# Indium-doped crystals: calculated change in volume per atom and distance to the site's neighbours

The table lists the change in volume per atom and distance to the site's neighbours of 18 indium-doped crystals, calculated with PBEsol in GPAW.

```
crystal,crystal structure,defect,change in volume (%),mean distance to neighbours (Å)
CdO,wurtzite,"In-doped, −1% biaxial strain in the (0001) plane, cell of 36 atoms",0.14,2.08
ZnTe,zinc blende,"In-doped, cell of 32 atoms",2.52,2.88
Ge3N4,P6_3/m,"In-doped, cell of 28 atoms",3.21,2.04
SiC,P6_3mc,"In-doped, cell of 32 atoms",2.95,2.12
CaGe2,P6_3mc,"In-doped, cell of 24 atoms",1.61,2.64
Si3Ge3Sn2,P3m1,"In-doped, cell of 32 atoms",-0.37,2.54
MgCdTe2,R3m,"In-doped, −2% biaxial strain in the (0001) plane, cell of 28 atoms",1.28,2.89
ZnCdTe2,R3m,"In-doped, cell of 28 atoms",2.72,2.91
Si3Ge3N8,P-6,"In-doped, cell of 28 atoms",3.17,2.03
Ge3Sn3N8,R-3m,"In-doped, cell of 28 atoms",3.10,2.10
Si3Ge7,R3m,"In-doped, cell of 30 atoms",1.75,2.57
Li2Sn5,P4/mbm,"In-doped, cell of 28 atoms",2.29,3.20
SiGe3,P3m1,"In-doped, cell of 32 atoms",1.28,2.54
Cd3Hg2Te3Se2,R3m,"In-doped, cell of 30 atoms",0.80,2.80
ZnAl2SnO6,P-3m1,"In-doped, cell of 40 atoms",0.97,2.05
Si5Sn,I-4m2,"In-doped, cell of 30 atoms",-0.12,2.54
CaLiP,P-62m,"In-doped, cell of 27 atoms",2.58,3.08
SiSnC,P3m1,"In-doped, cell of 24 atoms",-0.22,2.24
```

- The data give no sign of a clear connection between distance to the site's neighbours and change in volume per atom.
- In distance to the site's neighbours, In-doped Ge3N4 and In-doped ZnAl2SnO6 are close, at 2.04 Å and 2.05 Å, yet in change in volume per atom they are well apart, at 3.21 % and 0.97 %.
- Of all entries, In-doped Li2Sn5 has the largest distance to the site's neighbours, 3.20 Å, and In-doped Si3Ge3N8 the smallest, 2.03 Å.